# Calculated effective electron mass, effective hole mass and band gap of crystals that contain phosphorus

For 8 crystals that contain phosphorus, the table reports the effective electron mass, effective hole mass and band gap as calculated with revTPSS in VASP 6.6.1. A separate method, PBEsol, supplies the relaxed crystal structures used here. The mean atomic mass does not come from the calculations. It follows from the formula.

```
crystal            mean atomic mass (u)  electron mass (mₑ)  hole mass (mₑ)  band gap (eV)
Al2PBr (Pmn2_1)                      41                0.89           1.522          1.463
Al5Sb2As2P (R3m)                     56                0.33           0.252          0.624
AlGa2P2N (I-4m2)                     40                0.16           0.272          0.681
BaSnPCl (R3m)                        81                0.49           0.854          1.081
Ga2AsP (P-4m2)                       61                0.08           0.163          1.290
Ga2InAsP2 (Imm2)                     65                0.07           0.157          0.899
AlGa2SbP2 (I-4m2)                    58                0.12           0.184          0.589
In4AsP3 (I-42m)                      78                0.04           0.102          0.527
```

Of all entries, Al2PBr has the largest effective electron mass (0.89 mₑ) and In4AsP3 the smallest effective electron mass (0.04 mₑ). In most pairs of crystals, the one with the larger effective electron mass also has the larger effective hole mass.

One exception involves Al5Sb2As2P and AlGa2P2N. The effective electron mass of Al5Sb2As2P (0.33 mₑ) exceeds that of AlGa2P2N (0.16 mₑ), while its effective hole mass (0.252 mₑ) is smaller than that of AlGa2P2N (0.272 mₑ). A mean effective electron mass of 0.11 mₑ holds for the 4 crystals that contain gallium, against 0.44 mₑ for the rest.

Whether all of these crystals can be made does not follow from such calculations. Some exist only on paper.